## Crystals that contain germanium: densities of states near the Fermi level

We calculated the densities of states near the Fermi level of 10 crystals that contain germanium with AM05. The calculations were run in VASP 6.6.1. The results are in the table. The relaxation of the structures was done beforehand, with r2SCAN. The column with the mean atomic mass needs no calculation. The formula is enough to find it.

```
crystal            mean atomic mass (u)  DOS within 0.2 eV of the Fermi level (states/eV per atom)
Pt6SiGe2 (P-6)                      149                                                      0.207
PtIrSiGe (Pmn2_1)                   122                                                      0.145
Re2SiGe (P2_1)                      118                                                      0.693
Ge2SnPb2C (I-4m2)                   115                                                      0.272
Ge2Sn3 (P4/mbm)                     100                                                      0.470
LaRhGe3 (I4mm)                       92                                                      0.338
NiPtSiGe (Pmn2_1)                    89                                                      0.303
NiPtSiGe (P2_1/m)                    89                                                      0.363
Co2Ni2SiGe3 (Pm)                     60                                                      0.356
Si4Ge3SnC2 (Cm)                      47                                                      0.063
```

We see no clear link between the density of states near the Fermi level and the mean atomic mass here. Of all the crystals, Re2SiGe has the highest density of states near the Fermi level (0.693 states/eV per atom). Si4Ge3SnC2 has the lowest density of states near the Fermi level (0.063 states/eV per atom).